**Calculated distance to the site's neighbours and change in volume per atom for point defects in crystals that contain titanium**

What follows is a table of distance to the site's neighbours and change in volume per atom for 7 point defects in crystals that contain titanium, computed with PBE in the unnamed code.

| crystal | crystal structure | defect | mean distance to neighbours (Å) | change in volume (%) |
|---|---|---|---|---|
| Ti3WCN | Imm2 | 12.5% Mo | 2.0706 | 0.01 |
| TiCoO3 | R-3 | Sn-doped, cell of 40 atoms | 2.0934 | 1.76 |
| Zr3TiN2 | Amm2 | Hf-doped, cell of 24 atoms | 2.2391 | -0.25 |
| Zr3TiN4 | P4/mmm | Pb-doped, +0.75% biaxial strain in the (001) plane, cell of 32 atoms | 2.4461 | 1.27 |
| TiSi | Pnma | 6.25% Ta | 2.6527 | 0.13 |
| SrCaTi2O6 | I-42m | Ba-doped, cell of 40 atoms | 2.8107 | 1.02 |
| Ti3TaSi3Ge | Pmm2 | In-doped, cell of 32 atoms | 2.8845 | 1.19 |

In this table, distance to the site's neighbours and change in volume per atom don't appear to be related in any clear way.